Crystals of space group P-1 that contain bromine, calculated formation energy and lattice parameter c

The following formation energy and lattice parameter c of 6 crystals of space group P-1 that contain bromine come from calculations I ran in the unnamed plane-wave code with r2SCAN+D3(BJ).

```
crystal,formation energy (eV/atom),c (Å)
H2C9S2Br2N2,0.075,10.38
SnAs2H22C16Br6F2,-0.305,10.74
C4S3Br4,0.064,8.92
SiH22C16Br6N2F2,-0.367,10.80
H7C14BrN2,0.038,9.69
HgH4C3Br2N,-0.283,10.35
```

- Crystals with a higher formation energy mostly have a smaller lattice parameter c.
- H2C9S2Br2N2 goes against this. Its formation energy is higher than that of H7C14BrN2 (0.075 eV/atom against 0.038 eV/atom), yet its lattice parameter c is larger (10.38 Å against 9.69 Å).
- The lattice parameter c ranges from 8.92 Å for C4S3Br4 to 10.80 Å for SiH22C16Br6N2F2.